Crystals that contain sulfur: densities of states near the Fermi level

The following densities of states near the Fermi level values were obtained from FLEUR calculations with LDA (VWN). The set comprised 10 crystals that contain sulfur. All calculations used structures previously relaxed at the rev-vdW-DF2 level. The mean atomic mass column was taken from the formula, not from the calculations.

```
crystal    structure  DOS within 0.2 eV of the Fermi level (states/eV per atom)  mean atomic mass (u)
ReTeS          P-6m2                                                      0.851                   115
CrS2       CdI2 type                                                      0.740                    39
NiPtTeS          R3m                                                      0.681                   103
MoSnSe2S2       P2/m                                                      0.573                    73
NiSBr           Pmmn                                                      0.562                    57
PtReS4          P2/m                                                      0.552                    85
TaCrS4         P-6m2                                                      0.432                    60
NbSnSe2S2       P3m1                                                      0.419                    72
TaSn2S6        P-3m1                                                      0.244                    68
SnS           P6_3mc                                                      0.085                    75
```

No clear relation between the mean atomic mass and the density of states near the Fermi level was found in this table. The density of states near the Fermi level ranged from 0.085 states/eV per atom for SnS to 0.851 states/eV per atom for ReTeS. Whether each of these crystals could be synthesised was outside what the calculations showed. Some had been proposed only on paper.